Distance to the site's neighbours, density of states near the Fermi level and change in volume per atom of point defects in crystals that contain tellurium

Calculations with rVV10, run in the unnamed code, supply the distance to the site's neighbours, density of states near the Fermi level and change in volume per atom of the 19 point defects in crystals that contain tellurium in the table.

```
crystal      crystal structure                      defect  mean distance to neighbours (Å)  DOS within 0.4 eV of the Fermi level (states/eV per atom)  change in volume (%)
ZrMoTe4                 P2_1/m                    12.5% Ta                             2.84                                                       0.46                  -0.5
VReMo2Te8                 Pmm2                    6.25% Br                             2.67                                                       0.51                   0.2
WMoTe4                  P2_1/m  Bi-doped, cell of 24 atoms                             3.11                                                       0.45                   3.6
Hf3TaTeSe7                P3m1  Nb-doped, cell of 48 atoms                             2.69                                                       0.29                   0.0
NbWTeSe3                  P3m1                      25% Bi                             3.08                                                       0.40                  -0.5
NbTe2                CdI2 type                    12.5% Bi                             2.98                                                       0.70                  -0.9
VMoTe3S                   P3m1  As-doped, cell of 24 atoms                             2.48                                                       0.41                  -1.4
Mo4Te5Se3                   Pm   W-doped, cell of 24 atoms                             2.80                                                       0.36                   0.3
In3Te4                    R-3m  Pb-doped, cell of 28 atoms                             3.20                                                       0.33                   1.0
Ge2Sb2Te5                P-3m1  Ru-doped, cell of 36 atoms                             2.77                                                       0.27                  -2.2
ReMo3Te8                  Pmm2                    6.25% Sb                             2.80                                                       0.46                  -1.0
MgSiTe3                    R3m  Ge-doped, cell of 35 atoms                             2.95                                                       0.57                   0.5
Hf3Te2                  I4/mmm                     3.7% Ti                             3.08                                                       0.65                  -0.6
SnPbTeSe2                  R3m   I-doped, cell of 35 atoms                             3.34                                                       0.50                   0.9
Ta2W2TeS7                 P3m1  Al-doped, cell of 48 atoms                             2.71                                                       0.45                   0.5
TiMo3Te2Se6               Imm2   P-doped, cell of 24 atoms                             2.40                                                       0.53                  -0.1
Sn3Te4                    R-3m  Bi-doped, cell of 28 atoms                             3.20                                                       0.54                   1.0
Pt5Te2Se8                 C2/m  Cl-doped, cell of 30 atoms                             2.69                                                       0.37                   0.2
HfTe2                CdI2 type  Zr-doped, cell of 27 atoms                             2.94                                                       0.28                  -0.1
```

NbTe2 with 12.5% Bi has the highest density of states near the Fermi level in the table, 0.70 states/eV per atom, and Ru-doped Ge2Sb2Te5 the lowest, 0.27 states/eV per atom. In this set, the distance to the site's neighbours does not follow the density of states near the Fermi level in any recognizable way. The density of states near the Fermi level hardly separates P-doped TiMo3Te2Se6 from Bi-doped Sn3Te4, at 0.53 states/eV per atom and 0.54 states/eV per atom, while the distance to the site's neighbours does, at 2.40 Å and 3.20 Å.